Table of band gap and effective electron mass for crystals of four elements

Listed are 10 crystals of four elements with their band gap and effective electron mass, as calculated in VASP 6.6.1 with TASK. Before these calculations, the structures had been relaxed with HSE06.

| crystal | structure | band gap (eV) | electron mass (mₑ) |
|---|---|---|---|
| YAlIn2N4 | Cmmm | 1.4 | 0.16 |
| MgInAgSe3 | Cm | 1.4 | 0.21 |
| YSc2InN4 | P2/m | 1.7 | 0.36 |
| AlGaTeS2 | Imm2 | 3.0 | 0.46 |
| CsRbPb2Br6 | P4/mmm | 3.1 | 0.26 |
| ZnAlNO | Pmc2_1 | 3.3 | 0.30 |
| LaYAl2O6 | P4/mmm | 4.5 | 0.55 |
| MgAlNO | Pmc2_1 | 4.7 | 0.35 |
| HfGeN2O | Cc | 5.0 | 2.07 |
| Mg2SiGeO6 | C2/m | 5.8 | 0.45 |

Where the effective electron mass was larger, the band gap was mostly larger too. Against this tendency, AlGaTeS2 had a larger effective electron mass than MgAlNO (0.46 mₑ and 0.35 mₑ) but a smaller band gap (3.0 eV and 4.7 eV). The largest effective electron mass was found for HfGeN2O, at 2.07 mₑ. The smallest effective electron mass was that of YAlIn2N4, at 0.16 mₑ.

Calculations of this kind do not show whether all of these crystals can be made, and some of them exist only on paper.